### Computed change in volume per atom, maximum atomic spin moment and distance to the site's neighbours for a set of point defects in crystals that contain calcium

Calculated values of change in volume per atom, maximum atomic spin moment and distance to the site's neighbours are reported here for 10 point defects in crystals that contain calcium. They were obtained with VASP 6.6.1 at the PBEsol level.

```
crystal,crystal structure,defect,change in volume (%),max. spin moment of an atom (μB),mean distance to neighbours (Å)
Ca3WO6,P2_1/c,8.33% Cl,6.09,0.519,2.5343
CaNi2,cubic Laves,25% Mn,5.95,3.278,2.4991
CaCl2,fluorite,"Te-doped, cell of 48 atoms",1.85,0.362,3.1114
Na2CaOF2,P4/mmm,"K-doped, +1% biaxial strain in the (001) plane, cell of 24 atoms",0.83,0.293,2.4669
Ba2CaOsO6,Fm-3m,"Cs-doped, cell of 40 atoms",0.54,0.816,3.0486
Ca2MnFeSi2,P-4m2,"Ni-doped, cell of 24 atoms",-0.29,2.058,2.3449
CaIn2O4,spinel,"Ag-doped, cell of 28 atoms",-0.53,0.348,2.2114
CaPbF4,R-3m,"In-doped, −1% biaxial strain in the (0001) plane, cell of 24 atoms",-1.15,0.473,2.4345
SrCaTi2O6,Cmcm,25% Fe,-2.75,1.659,1.8854
CaCO3,R-3c,25% Cu,-6.09,0.611,2.1441
```

- The values of change in volume per atom span the interval between -6.09 %, for CaCO3 with 25% Cu, and 6.09 %, for Ca3WO6 with 8.33% Cl.
- Crystals with a larger change in volume per atom generally also have a larger distance to the site's neighbours, although the trend is not without exceptions.
- Ca3WO6 with 8.33% Cl and Te-doped CaCl2 depart from this trend: Ca3WO6 with 8.33% Cl has the larger change in volume per atom (6.09 % against 1.85 %), yet its distance to the site's neighbours is smaller (2.5343 Å against 3.1114 Å).